# Crystals of space group P6_3/mmc that contain tellurium: formation energy and maximum zone-centre phonon frequency without LO shift

The following table contains calculated values: the formation energy and maximum zone-centre phonon frequency without LO shift of 7 crystals of space group P6_3/mmc that contain tellurium, obtained with PBEsol in the unnamed plane-wave code.

| crystal | formation energy (eV/atom) | max. phonon at Γ, no LO shift (cm⁻¹) |
|---|---|---|
| RbAuTe2 | -0.248 | 129 |
| RbTlTe2 | -0.360 | 119 |
| RbGaTe2 | -0.462 | 180 |
| SrSnTe3 | -0.543 | 168 |
| RbBiTe2 | -0.597 | 137 |
| NaLiTe2 | -0.655 | 207 |
| RbYTe2 | -1.394 | 190 |

RbAuTe2 shows the highest formation energy in the table (-0.248 eV/atom), while the lowest belongs to RbYTe2 (-1.394 eV/atom). On the whole, the crystals with the higher maximum zone-centre phonon frequency without LO shift are those with the lower formation energy. An exception is RbGaTe2. Its maximum zone-centre phonon frequency without LO shift of 180 cm⁻¹ exceeds the 137 cm⁻¹ of RbBiTe2, but its formation energy, -0.462 eV/atom, is higher than that of RbBiTe2, -0.597 eV/atom.